Using rSCAN within GPAW 26.7.0, we calculated the density of states near the Fermi level, degree of spin polarisation near the Fermi level and maximum atomic spin moment of 6 crystals that contain platinum. The results are collected in the table. Prior to these calculations, all structures had been relaxed using PBE.

```
crystal    structure  DOS within 0.2 eV of the Fermi level (states/eV per atom)  degree of spin polarisation (%)  max. spin moment of an atom (μB)
MnFeNiPt        Pmmm                                                       0.53                               32                              3.71
FePt       CsCl type                                                       1.10                               74                              3.24
FeNiPtRe        Pmmm                                                       1.00                               19                              2.78
CoPt          P4/mmm                                                       0.78                               62                              2.17
NiPt          P4/mmm                                                       1.08                               65                              0.99
Ni3Pt     Cu3Au type                                                       1.27                               76                              0.92
```

Of all entries, Ni3Pt shows the highest density of states near the Fermi level, 1.27 states/eV per atom, whereas the density of states near the Fermi level of MnFeNiPt, 0.53 states/eV per atom, is the lowest. In general, the density of states near the Fermi level is higher where the degree of spin polarisation near the Fermi level is higher, although the relation is not strict. A counterexample is given by MnFeNiPt and FeNiPtRe. With a degree of spin polarisation near the Fermi level of 32 %, MnFeNiPt exceeds FeNiPtRe (19 %) in this respect, but its density of states near the Fermi level, 0.53 states/eV per atom, is lower than the 1.00 states/eV per atom found for FeNiPtRe.